Elastic constant C12 and lattice parameter a across crystals of space group R3m that contain carbon

The table lists 7 crystals of space group R3m that contain carbon with their elastic constant C12 and lattice parameter a. I calculated all values with PET-OMAD-S in UPET.

```
crystal	C12 (GPa)	a (Å)
GeSn2C	46.96	3.87
VWPC	127.23	3.06
TaVWC2	150.96	3.02
NbSiC2	103.30	3.18
TiNbC	102.88	3.10
Si2GeSn2C3	80.10	3.20
Hf2Ti2C3N	119.91	3.15
```

Where the lattice parameter a is larger, the elastic constant C12 is usually lower. Compare NbSiC2 with TiNbC: NbSiC2 has the larger lattice parameter a (3.18 Å versus 3.10 Å), but an elastic constant C12 (103.30 GPa) that is higher than that of TiNbC (102.88 GPa).

A calculation like this cannot tell me whether all of these crystals can be made. Some of them are known only on paper.